Results for crystals of three elements: refractive index at 193 nm and extinction coefficient at 193 nm

For 18 crystals of three elements, the refractive index at 193 nm and extinction coefficient at 193 nm were calculated with HSE06 using VASP. The results are given in the table below.

```
crystal,refractive index at 193 nm,extinction coefficient at 193 nm
VCuO3 (R-3),1.6,1.4
TlSbF8 (Amm2),1.7,0.4
LiVO3 (R-3),1.8,0.9
SiPb6O8 (F-43m),1.9,1.3
SiGe6O8 (F-43m),2.0,1.2
SrSnO3 (Imma),2.1,0.2
MgSiP2 (I-42d),2.3,2.6
AlCuSe2 (P6_3/mmc),2.4,2.0
Si5SnN8 (Pm),2.4,0.2
AlAgSe2 (I-42d),2.4,1.6
BeGeP2 (I-42d),2.4,3.1
Mg4SeO3 (Pm-3m),2.5,0.2
GaCuSe2 (I-42d),2.5,1.7
GaInS3 (Cc),2.5,1.3
Sc3GaN4 (P-43m),2.5,1.5
Ga2TeS2 (I4_1md),2.5,1.9
TiSnO3 (P4mm),2.6,0.9
Ga3InS6 (P1),2.7,1.5
```

Grouping the crystals showed that the 3 that contain tin had an average extinction coefficient at 193 nm of 0.4, while the remaining ones had an average of 1.5. The data gave no indication that the extinction coefficient at 193 nm and the refractive index at 193 nm were related.